Calculated minimum direct gap and effective electron mass of crystals that contain germanium

Calculations with r2SCAN in GPAW supplied the minimum direct gap and effective electron mass of the 10 crystals that contain germanium shown in the table. The geometries used here come from an earlier relaxation with rev-vdW-DF2.

```
crystal     structure  minimum direct gap (eV)  electron mass (mₑ)
GeC          P6_3/mmc                     0.71               0.126
GePbO2         P4/nmm                     1.90               0.337
GeSnS2         Cmc2_1                     1.22               0.284
MgGeO2         P4/nmm                     1.20               0.451
CdGeSn2O4          Cm                     0.79               0.863
Ge2SeS         Pmn2_1                     1.28               0.280
Ge2SeS         Pmc2_1                     1.31               0.247
Sc2Ge2Se5       P-3m1                     0.99               0.294
Ge2BiSbSe5       P3m1                     0.38               0.166
GeS              Pnma                     1.36               0.267
```

No consistent trend connects the effective electron mass with the minimum direct gap in this table. A mean effective electron mass of 0.550 mₑ applies to the 3 crystals that contain oxygen, while the rest average 0.238 mₑ.